## Point defects in crystals that contain zirconium: density of states near the Fermi level, distance to the site's neighbours and change in volume per atom

The table covers 17 point defects in crystals that contain zirconium. Their density of states near the Fermi level, distance to the site's neighbours and change in volume per atom were obtained from calculations with PBE in VASP 6.6.1.

| crystal | crystal structure | defect | DOS within 0.4 eV of the Fermi level (states/eV per atom) | mean distance to neighbours (Å) | change in volume (%) |
|---|---|---|---|---|---|
| ZrTiAl2Sb2 | F222 | 12.5% As | 0.47 | 3.1318 | −1.7 |
| ZrWS4 | Pc | 6.25% Sb | 0.46 | 3.0454 | 2.6 |
| ZrFePdSi2 | I-4m2 | Mo-doped, cell of 25 atoms | 0.64 | 3.0348 | −1.4 |
| ZrAl3 | I4/mmm | 8.33% Ga | 0.29 | 2.9457 | −0.1 |
| ZrGa2 | Cmmm | 12.5% Zn | 0.41 | 2.9307 | −0.4 |
| ZrCoP2 | P4/nmm | 25% Hf | 0.62 | 2.8068 | −0.5 |
| ZrTiSi2 | Pmn2_1 | 12.5% Hf | 0.38 | 2.7691 | −0.2 |
| Zr2HfCN2 | P3m1 | 25% P | 0.29 | 2.6259 | 7.9 |
| ZrNi | Cmcm | W-doped, cell of 24 atoms | 0.90 | 2.5987 | −1.8 |
| Zr4C3N | Pm-3m | F-doped, cell of 32 atoms | 0.21 | 2.4862 | 0.6 |
| ZrHf7C8 | P4/mmm | 12.5% S | 0.19 | 2.4180 | 4.8 |
| Zr2SnC | P6_3/mmc | 6.25% Sc | 0.39 | 2.3226 | 0.1 |
| ZrHf6N7 | C2/m | 14.3% C | 0.28 | 2.2656 | 1.1 |
| Zr2HfN3 | Pmmn | Ti-doped, cell of 24 atoms | 0.34 | 2.2501 | −1.2 |
| ZrAlN2 | P-3m1 | 25% C | 0.21 | 2.2143 | 4.1 |
| ZrTiN2 | R-3m | W-doped, cell of 28 atoms | 0.41 | 2.1993 | 0.1 |
| ZrWC | P3m1 | Mo-doped, cell of 27 atoms | 0.51 | 2.1818 | −1.6 |

W-doped ZrNi marks the upper end of the density of states near the Fermi level range with 0.90 states/eV per atom, and ZrHf7C8 with 12.5% S the lower end with 0.19 states/eV per atom. Where the density of states near the Fermi level is higher, the change in volume per atom is usually smaller. ZrWS4 with 6.25% Sb and ZrAl3 with 8.33% Ga do not follow this: ZrWS4 with 6.25% Sb has the higher density of states near the Fermi level (0.46 states/eV per atom against 0.29 states/eV per atom), but its change in volume per atom is larger (2.6 % against −0.1 %). Splitting the table into the 6 crystals that contain nitrogen and the rest gives mean densities of states near the Fermi level of 0.29 states/eV per atom and 0.48 states/eV per atom.